Computed mean nearest-neighbour distance and work function of sheets that contain selenium

For 9 sheets that contain selenium we calculated the mean nearest-neighbour distance and work function with PBE in GPAW, and the table collects the results.

| crystal | mean nearest-neighbour distance (Å) | work function (eV) |
|---|---|---|
| HfTaSe4 | 2.631 | 4.87 |
| HfTaSe2S2 | 2.541 | 4.97 |
| ZrTiTaSe6 | 2.605 | 5.07 |
| Sn4Te4SeS3 | 2.731 | 5.15 |
| ZrTiSe4 | 2.606 | 5.32 |
| Hf2VSe6 | 2.607 | 5.51 |
| NbSnSe2S2 | 2.569 | 5.52 |
| TaWSe2S2 | 2.479 | 5.57 |
| TiSn2Se6 | 2.645 | 5.68 |

In this table there is no clear connection between the work function and the mean nearest-neighbour distance. Of all the crystals here, Sn4Te4SeS3 has the largest mean nearest-neighbour distance, at 2.731 Å, and TaWSe2S2 has the smallest, at 2.479 Å.